These are my PBE results from GPAW 26.7.0 for 7 films with (110) faces, listing the electron affinity, ionisation energy and band gap of each. The crystal structures come from a prior PBEsol relaxation.

```
crystal      crystal structure                    film  electron affinity (eV)  ionisation energy (eV)  band gap (eV)
K2SiF6(110)              Fm-3m                   5.7 Å                     1.5                     8.0           6.56
LiF(110)             rock salt                   4.3 Å                     1.2                     6.8           5.67
NaBr(110)            rock salt                   8.4 Å                     2.3                     6.0           3.72
AlP(110)                     –  10 Å, P at the surface                     4.7                     5.7           1.00
ZnSe(110)          zinc blende                  13.9 Å                     3.9                     5.6           1.78
ZnSnP2(110)              I-42d                   4.0 Å                     4.1                     5.3           1.19
MgO(110)             rock salt                   7.4 Å                     2.6                     4.6           1.96
```

I get the largest band gap for K2SiF6(110), 6.56 eV, and the smallest band gap for AlP(110), 1.00 eV. As a rough trend, the entries with a larger electron affinity have a smaller band gap. It doesn't hold for every pair. For K2SiF6(110) I get an electron affinity of 1.5 eV and a band gap of 6.56 eV, for LiF(110) an electron affinity of 1.2 eV and a band gap of 5.67 eV, so K2SiF6(110) has the larger electron affinity but its band gap is larger.